# Calculated formation energy and density of states at the Fermi level of crystals of space group R-3c

In the table, calculated values of the formation energy and density of states at the Fermi level are given for 6 crystals of space group R-3c. The calculations were performed with VASP 6.6.1 at the PBEsol level. The mean atomic mass is not a result of the calculations but follows directly from the chemical formula.

| crystal | formation energy (eV/atom) | mean atomic mass (u) | DOS at the Fermi level (states/eV per atom) |
|---|---|---|---|
| Zr3O | −1.50 | 72.4 | 0.40 |
| Ni2O3 | −0.89 | 33.1 | 0.79 |
| Zr3S | −0.82 | 76.4 | 0.54 |
| Zr3N | −1.04 | 71.9 | 0.83 |
| V2O3 | −2.39 | 30.0 | 0.19 |
| Zr3C | −0.43 | 71.4 | 0.88 |

Of all entries, Zr3C has the highest density of states at the Fermi level and V2O3 the lowest, with 0.88 states/eV per atom and 0.19 states/eV per atom respectively. Crystals with a higher density of states at the Fermi level tend to have a higher formation energy as well. A departure from this tendency is seen for Zr3N and Zr3S. Although the density of states at the Fermi level of Zr3N (0.83 states/eV per atom) is higher than that of Zr3S (0.54 states/eV per atom), its formation energy is lower, at −1.04 eV/atom against −0.82 eV/atom. When the crystals are divided according to whether they contain oxygen, mean densities of states at the Fermi level of 0.46 states/eV per atom (for the 3 that do) and 0.75 states/eV per atom (for the others) are found.